## Comparison of minimum direct gap, ionisation energy and electron affinity across films that contain selenium

Listed below are 10 films that contain selenium with their minimum direct gap, ionisation energy and electron affinity. All values were computed with HSE06 using the unnamed code. The crystal structures were relaxed beforehand with PBEsol.

| crystal | crystal structure | film | minimum direct gap (eV) | ionisation energy (eV) | electron affinity (eV) |
|---|---|---|---|---|---|
| La2MgHfSeO5(11-20) | – | 11 Å, Se at the surface | 3.762 | 7.526 | 3.8 |
| Zr2Ge4SeO11(10-11) | – | 12 Å, Se at the surface | 3.563 | 6.818 | 3.3 |
| MgZn4Se4S(11-20) | R3m | 6.0 Å | 3.207 | 6.374 | 3.2 |
| NaAuSe(11-20) | P6_3/mmc | 8.8 Å | 3.104 | 5.819 | 2.8 |
| CdPbSeS(11-20) | R3m | 6.3 Å | 2.470 | 5.801 | 3.4 |
| Hg2TeSe(11-20) | P3m1 | 4.5 Å | 2.232 | 5.708 | 3.5 |
| Zn4HgTe2Se3(11-20) | R3m | 8.3 Å | 2.225 | 5.768 | 3.5 |
| Hg3SeS2(010) | Cm | 12.6 Å | 1.103 | 5.887 | 4.8 |
| Ga2HgSe2(010) | C2/m | 7.5 Å | 1.047 | 4.676 | 3.7 |
| Sn2Pb3Te4Se(100) | I4mm | 8.9 Å | 0.872 | 4.737 | 3.9 |

Crystals with a higher ionisation energy tend to have a larger minimum direct gap as well. The trend does not hold for Hg3SeS2(010) against CdPbSeS(11-20). Although Hg3SeS2(010) has a higher ionisation energy, 5.887 eV compared with 5.801 eV, its minimum direct gap of 1.103 eV is smaller than the 2.470 eV of CdPbSeS(11-20).